For 16 crystals that contain hydrogen, the minimum direct gaps listed here come from calculations with HSE06@PBE, carried out in GPAW. Before these calculations, the crystal structures had been relaxed with a different method, PBEsol. The mean atomic mass listed in the table is not a result of the calculations. It follows directly from the chemical formula.

| crystal | minimum direct gap (eV) | mean atomic mass (u) |
|---|---|---|
| Al2H2C (I-4m2) | 2.83 | 13.6 |
| K3AuH4O4 (Imm2) | 1.49 | 31.9 |
| Ba2Na2H3F3 (P-4m2) | 4.68 | 38.1 |
| BaHI (P4/nmm) | 3.43 | 88.4 |
| CdH2O2 (Cm) | 3.31 | 29.3 |
| KH (rock salt) | 4.48 | 20.1 |
| PbH2O2 (Cm) | 3.59 | 48.2 |
| LiTeH (Pmc2_1) | 2.73 | 45.2 |
| Na2LiAlH6 (Fm-3m) | 3.87 | 8.6 |
| BaHF (half-Heusler) | 4.93 | 52.4 |
| LiH2ClO (Cmcm) | 7.08 | 12.1 |
| BaSr3HF7 (Amm2) | 6.03 | 44.5 |
| KNaH2O2 (Pm) | 4.67 | 16.0 |
| NaHS (P2_1/m) | 4.35 | 18.7 |
| MgZnTl2H6 (Fm-3m) | 1.77 | 50.4 |
| MgAgHBr2 (Pmmm) | 3.59 | 58.6 |

No consistent relation between the minimum direct gap and the mean atomic mass emerges from these values. The 3 crystals in the table that contain fluorine have a mean minimum direct gap of 5.21 eV, compared with 3.63 eV for the rest. The minimum direct gap spans a range from 1.49 eV for K3AuH4O4 up to 7.08 eV for LiH2ClO.